This table holds the band gaps of 7 crystals of three elements. The numbers come from PBEsol calculations run in FLEUR. The crystal structures were relaxed beforehand with another method, r2SCAN. The column with mean atomic mass is not a result of the calculations. It follows directly from the formula.

```
crystal            band gap (eV)  mean atomic mass (u)
TaRuW (Amm2)                0.00                155.29
CuAu2Sn (Heusler)           0.00                144.05
V3GeN (Cmcm)                0.00                 47.89
ScNbO4 (P-4m2)              1.86                 33.64
MgTiN2 (P3m1)               1.50                 25.05
ScAlO3 (I4/mcm)             2.78                 23.99
TiSiO4 (Cmmm)               1.02                 23.32
```

As a rule, a higher mean atomic mass comes with a smaller band gap. There may be exceptions. Not all crystals follow it. ScNbO4 has a higher mean atomic mass than TiSiO4, 33.64 u versus 23.32 u. Its band gap, however, is larger: 1.86 eV versus 1.02 eV. Take the 3 crystals that contain oxygen. On average, their band gap is 1.89 eV. The other crystals average 0.38 eV.